The following table gives calculated values for the surface energy, work function and net spin moment per atom of 9 films with (100) faces that contain palladium. The calculations were carried out in Quantum ESPRESSO 7.5 with PBEsol.

```
crystal         crystal structure    film  surface energy (J/m²)  work function (eV)  net moment per atom (μB)
VPd3(100)                  I4/mmm   3.8 Å                  2.099                 5.0                      0.39
SrFePdGe2(100)              I-4m2   4.2 Å                  1.207                 3.7                      0.44
Ni3Pd2(100)                  C2/m   7.3 Å                  2.268                 5.0                      0.59
Ni4Pd(100)                   C2/m  10.8 Å                  2.308                 4.9                      0.63
Ni5Pd2(100)                  C2/m   4.0 Å                  2.431                 4.9                      0.65
FeNi4Pd2(100)                C2/m   8.5 Å                  2.202                 4.8                      0.93
CoPd(100)                    Pmmn   6.6 Å                  2.147                 4.6                      1.16
Co3Pd(100)                   Imm2   5.1 Å                  2.499                 4.5                      1.49
Co6Pd(100)                   C2/m   3.9 Å                  3.007                 4.6                      1.64
```

Among these crystals, the net spin moment per atom is largest for Co6Pd(100) and smallest for VPd3(100), with values of 1.64 μB and 0.39 μB respectively. Broadly speaking, the net spin moment per atom increases with the surface energy in this set, so that a higher surface energy generally means a larger net spin moment per atom. Not every crystal fits this picture. For Ni4Pd(100) the surface energy is 2.308 J/m², which is higher than the 2.147 J/m² of CoPd(100), but for CoPd(100) the net spin moment per atom is 1.16 μB, and that of Ni4Pd(100), 0.63 μB, is smaller.